Elastic constant C33, electronic permittivity and bulk modulus of crystals of three elements

The table lists the elastic constant C33, electronic permittivity and bulk modulus of 21 crystals of three elements, calculated with PBEsol in Quantum ESPRESSO 7.5.

```
crystal	C33 (GPa)	electronic relative permittivity	bulk modulus (GPa)
TiZnN2 (P3m1)	428	12.275	215
CaMg2Sb2 (P-3m1)	70	10.699	43
AlBP2 (R3m)	283	9.942	108
YInN2 (I4_1/amd)	317	9.346	169
Al3AsP2 (P3m1)	158	8.735	82
NaBiS2 (R-3m)	60	8.639	44
YScN2 (R3m)	218	6.805	131
Sr2CaTe3 (P-3m1)	59	6.498	37
ScGa5N6 (P-4m2)	253	6.220	180
GeSnS4 (I-4)	33	6.056	17
GaCuO2 (P6_3/mmc)	505	6.043	170
NaLiTe (P4/nmm)	42	5.308	25
Sr2BrN (R-3m)	91	5.117	51
ZnCN2 (R-3m)	415	5.012	124
Ca2NCl (R-3m)	113	4.739	64
LiNbO3 (R-3)	125	4.498	88
LiInO2 (I4_1/amd)	91	4.402	103
SrHgO2 (R-3m)	194	3.807	62
SrCdF4 (R-3m)	129	2.572	89
LiPF6 (R-3)	55	1.906	17
K2AlF5 (P4/mmm)	115	1.869	29
```

A higher bulk modulus is mostly accompanied by a higher elastic constant C33 in this table. An exception is LiInO2: its bulk modulus is higher than that of SrHgO2 (103 GPa against 62 GPa), yet its elastic constant C33 is lower (91 GPa against 194 GPa). A further exception is NaBiS2: its bulk modulus of 44 GPa is higher than that of K2AlF5 (29 GPa), yet its elastic constant C33 of 60 GPa is lower than that of K2AlF5 (115 GPa). Of the crystals in the table, GaCuO2 has the highest elastic constant C33 (505 GPa) and GeSnS4 the lowest elastic constant C33 (33 GPa).